## Computed mean nearest-neighbour distance and surface energy of films that contain copper

The table lists the mean nearest-neighbour distance and surface energy of 10 films that contain copper, calculated with SevenNet-0 in SevenNet.

```
crystal,crystal structure,film,mean nearest-neighbour distance (Å),surface energy (J/m²)
ZnCuTe2(11-20),P3m1,6.2 Å,2.57,0.212
CuSe(10-10),NiAs type,6.7 Å,2.51,0.247
InCuO2(11-20),R3m,5.1 Å,1.98,0.469
CuAu3Sn4(100),C2/m,5.4 Å,2.69,0.551
CuO(101),P4_2/mmc,15.1 Å,1.91,0.603
Al4CuIr(100),I422,12.1 Å,2.51,1.179
AlCu3(100),Pmmn,6.4 Å,2.56,1.183
AlNiCu2(110),F-43m,10.1 Å,2.46,1.374
Cu3AgPt(11-20),R3m,5.5 Å,2.52,1.385
TiCu(001),P4/nmm,5.9 Å,2.55,2.191
```

No consistent trend links the mean nearest-neighbour distance to the surface energy across these crystals.